This page gives calculated Fermi velocity and maximum atomic spin moment for 8 crystals that contain nickel. The calculations were done in SIESTA at the vdW-DF level. We relaxed the structures with PBE first and then ran the calculations on them. The mean atomic mass column is taken from the formula rather than from the calculations.

```
crystal  structure  mean Fermi velocity (×10⁵ m/s)  mean atomic mass (u)  max. spin moment of an atom (μB)
CrNi3         R-3m                           2.363                 57.02                              0.33
Ni2PdPt       P4mm                           2.645                104.72                              0.74
CoNi2Pd      P-6m2                           2.658                 70.68                              1.74
CoNi2Pt       P4mm                           2.753                 92.85                              1.76
NiPd          R-3m                           2.758                 82.56                              0.78
FeNi2Pt       P4mm                           2.924                 92.08                              2.78
FeNi        P4/nmm                           3.131                 57.27                              2.58
MnNi        P4/mmm                           3.424                 56.82                              3.60
```

On the whole, the maximum atomic spin moment and the Fermi velocity go up together: a larger maximum atomic spin moment tends to come with a higher Fermi velocity. The trend breaks for CoNi2Pd and NiPd. CoNi2Pd has a maximum atomic spin moment of 1.74 μB and NiPd one of 0.78 μB, yet the Fermi velocity is 2.658 ×10⁵ m/s for CoNi2Pd and 2.758 ×10⁵ m/s for NiPd, so lower for CoNi2Pd. The 3 crystals that contain palladium have a mean maximum atomic spin moment of 1.09 μB, the others one of 2.21 μB.